### Computed band gap, lattice parameter a and lattice parameter b for crystals of space group Pc that contain oxygen

So we have 10 crystals of space group Pc that contain oxygen. For each, the table shows the band gap, lattice parameter a and lattice parameter b, calculated with PBE. The code was Quantum ESPRESSO. Keep this in mind: some of these crystals exist only on paper. Calculations of this kind do not show which ones can be made.

| crystal | band gap (eV) | a (Å) | b (Å) |
|---|---|---|---|
| Na2MgSiO4 | 3.776 | 5.3396 | 5.57 |
| ZrNbO4 | 0.000 | 5.1291 | 5.15 |
| HfTiO4 | 2.891 | 4.9833 | 4.99 |
| NaLiAl2O4 | 4.087 | 5.0842 | 6.81 |
| TaAlO4 | 3.281 | 4.8104 | 4.80 |
| LuTaO4 | 3.741 | 5.1646 | 5.08 |
| SiGeO4 | 4.027 | 5.1017 | 7.16 |
| ZrTiO4 | 2.879 | 4.9973 | 5.00 |
| Na2ZnSiO4 | 3.194 | 5.3372 | 5.55 |
| TiVO4 | 0.000 | 5.4927 | 4.61 |

- Here's a pair worth a look. Lattice parameter b: 5.15 Å for ZrNbO4, 5.08 Å for LuTaO4. Close. Band gap: 0.000 eV and 3.741 eV. Not close.
- Put the lattice parameter b next to the band gap. Mostly, when one goes up, so does the other.
- Here's an exception. The lattice parameter b of ZrNbO4, 5.15 Å, is larger than the 4.80 Å of TaAlO4. Even so, the band gap of ZrNbO4 is smaller: 0.000 eV, where TaAlO4 has 3.281 eV.